The values in this table are minimum direct gap, electron affinity, mean nearest-neighbour distance and surface energy for 18 films that contain aluminium, calculated in VASP at the r2SCAN level.

```json
[
  {"crystal": "Al2GaInSb2P2(010)", "crystal structure": "Cm", "film": "10.4 Å", "minimum direct gap (eV)": 1.103, "electron affinity (eV)": 3.8, "mean nearest-neighbour distance (Å)": 2.46, "surface energy (J/m²)": 0.462},
  {"crystal": "AlIn2SbAs2(11-20)", "crystal structure": "P3m1", "film": "8.6 Å", "minimum direct gap (eV)": 1.359, "electron affinity (eV)": 3.9, "mean nearest-neighbour distance (Å)": 2.58, "surface energy (J/m²)": 0.471},
  {"crystal": "Al2InSb3(100)", "crystal structure": "Imm2", "film": "4.4 Å", "minimum direct gap (eV)": 1.710, "electron affinity (eV)": 3.6, "mean nearest-neighbour distance (Å)": 2.65, "surface energy (J/m²)": 0.477},
  {"crystal": "ZnAlAsSe(11-20)", "crystal structure": "R3m", "film": "4.0 Å", "minimum direct gap (eV)": 2.970, "electron affinity (eV)": 3.1, "mean nearest-neighbour distance (Å)": 2.38, "surface energy (J/m²)": 0.518},
  {"crystal": "Al2AsN(010)", "crystal structure": "Cm", "film": "7.1 Å", "minimum direct gap (eV)": 0.898, "electron affinity (eV)": 3.7, "mean nearest-neighbour distance (Å)": 1.98, "surface energy (J/m²)": 0.533},
  {"crystal": "AlGaInAs3(11-20)", "crystal structure": "P3m1", "film": "4.1 Å", "minimum direct gap (eV)": 2.113, "electron affinity (eV)": 3.6, "mean nearest-neighbour distance (Å)": 2.43, "surface energy (J/m²)": 0.541},
  {"crystal": "Al3SbPN(010)", "crystal structure": "Cm", "film": "7.3 Å", "minimum direct gap (eV)": 1.427, "electron affinity (eV)": 3.8, "mean nearest-neighbour distance (Å)": 2.07, "surface energy (J/m²)": 0.558},
  {"crystal": "Al2Ga3As5(100)", "crystal structure": "I-4m2", "film": "4.0 Å", "minimum direct gap (eV)": 2.069, "electron affinity (eV)": 3.6, "mean nearest-neighbour distance (Å)": 2.39, "surface energy (J/m²)": 0.621},
  {"crystal": "Al2InBP4(11-20)", "crystal structure": "P3m1", "film": "5.6 Å", "minimum direct gap (eV)": 0.699, "electron affinity (eV)": 4.7, "mean nearest-neighbour distance (Å)": 2.21, "surface energy (J/m²)": 0.631},
  {"crystal": "AlGa2As3(010)", "crystal structure": "Cmc2_1", "film": "6.9 Å", "minimum direct gap (eV)": 1.718, "electron affinity (eV)": 3.7, "mean nearest-neighbour distance (Å)": 2.40, "surface energy (J/m²)": 0.654},
  {"crystal": "GaAlAs2(010)", "crystal structure": "Cm", "film": "10.0 Å", "minimum direct gap (eV)": 1.935, "electron affinity (eV)": 3.8, "mean nearest-neighbour distance (Å)": 2.43, "surface energy (J/m²)": 0.705},
  {"crystal": "Al3As2P(100)", "crystal structure": "I-4m2", "film": "8.0 Å", "minimum direct gap (eV)": 1.993, "electron affinity (eV)": 4.2, "mean nearest-neighbour distance (Å)": 2.38, "surface energy (J/m²)": 0.906},
  {"crystal": "AlBN2(11-20)", "crystal structure": "P3m1", "film": "8.6 Å", "minimum direct gap (eV)": 3.198, "electron affinity (eV)": 2.1, "mean nearest-neighbour distance (Å)": 1.59, "surface energy (J/m²)": 1.096},
  {"crystal": "NbAlO4(010)", "crystal structure": "P2_12_12", "film": "4.9 Å", "minimum direct gap (eV)": 2.974, "electron affinity (eV)": 3.8, "mean nearest-neighbour distance (Å)": 1.83, "surface energy (J/m²)": 1.167},
  {"crystal": "InAlN2(11-20)", "crystal structure": "R3m", "film": "9.9 Å", "minimum direct gap (eV)": 1.319, "electron affinity (eV)": 4.1, "mean nearest-neighbour distance (Å)": 1.92, "surface energy (J/m²)": 1.555},
  {"crystal": "Al2InN3(110)", "crystal structure": "Cmc2_1", "film": "9.8 Å", "minimum direct gap (eV)": 2.034, "electron affinity (eV)": 3.5, "mean nearest-neighbour distance (Å)": 1.89, "surface energy (J/m²)": 2.064},
  {"crystal": "AlGa5N6(10-10)", "crystal structure": "P31m", "film": "4.8 Å", "minimum direct gap (eV)": 1.722, "electron affinity (eV)": 4.0, "mean nearest-neighbour distance (Å)": 1.86, "surface energy (J/m²)": 2.075},
  {"crystal": "AlN(110)", "crystal structure": "zinc blende", "film": "4.7 Å", "minimum direct gap (eV)": 2.699, "electron affinity (eV)": 3.2, "mean nearest-neighbour distance (Å)": 1.82, "surface energy (J/m²)": 2.637}
]
```

The mean nearest-neighbour distance and the surface energy broadly run in opposite directions here. A larger mean nearest-neighbour distance usually means a lower surface energy, though not in every case. GaAlAs2(010) and Al2AsN(010) are a case where the trend breaks. Although GaAlAs2(010) has the larger mean nearest-neighbour distance, at 2.43 Å versus 1.98 Å, its surface energy is higher, at 0.705 J/m² versus 0.533 J/m². A similar mean nearest-neighbour distance does not mean a similar surface energy. NbAlO4(010) has 1.83 Å and AlGa5N6(10-10) has 1.86 Å, yet the surface energies are 1.167 J/m² and 2.075 J/m². AlN(110) has the highest surface energy, at 2.637 J/m², while Al2GaInSb2P2(010) has the lowest, at 0.462 J/m². If you take only the 7 crystals that contain nitrogen, their mean surface energy is 1.503 J/m². For the others it is 0.650 J/m².